### Point defects in crystals that contain germanium compared by change in volume per atom and distance to the site's neighbours

For 11 point defects in crystals that contain germanium, the change in volume per atom and distance to the site's neighbours given here were calculated with SCAN, using VASP.

| crystal | crystal structure | defect | change in volume (%) | mean distance to neighbours (Å) |
|---|---|---|---|---|
| Si4Ge3Sn | P3m1 | 25% Al | 3.402 | 2.467 |
| Ge | P6_3/mmc | Sb-doped, cell of 32 atoms | 2.632 | 2.641 |
| Ge3N4 | I-43d | Hf-doped, cell of 28 atoms | 2.495 | 2.011 |
| Si4Ge7Sn | P3m1 | Sb-doped, cell of 36 atoms | 2.332 | 2.658 |
| Si7Ge | R-3m | Mg-doped, cell of 32 atoms | 2.179 | 2.707 |
| Ba2Ge | Pnma | Sn-doped, cell of 24 atoms | 1.721 | 3.655 |
| Si3GeSn4 | Pmm2 | 16.7% As | 1.510 | 2.612 |
| SiGeSn2 | R3m | 6.25% Sb | 0.805 | 2.677 |
| PdGe | Pnma | 25% Si | −2.014 | 2.607 |
| Si4Ge7Sn3 | R3m | 4.76% C | −2.921 | 2.164 |
| GeSn | zinc blende | 25% Al | −4.565 | 2.511 |

At the upper end of the change in volume per atom values stands Si4Ge3Sn with 25% Al, with 3.402 %. At the lower end stands GeSn with 25% Al, with −4.565 %. The change in volume per atom does not appear to follow the distance to the site's neighbours in any systematic way for the crystals listed here. Sb-doped Ge and PdGe with 25% Si have nearly the same distance to the site's neighbours, 2.641 Å and 2.607 Å, yet differ clearly in change in volume per atom, with 2.632 % against −2.014 %.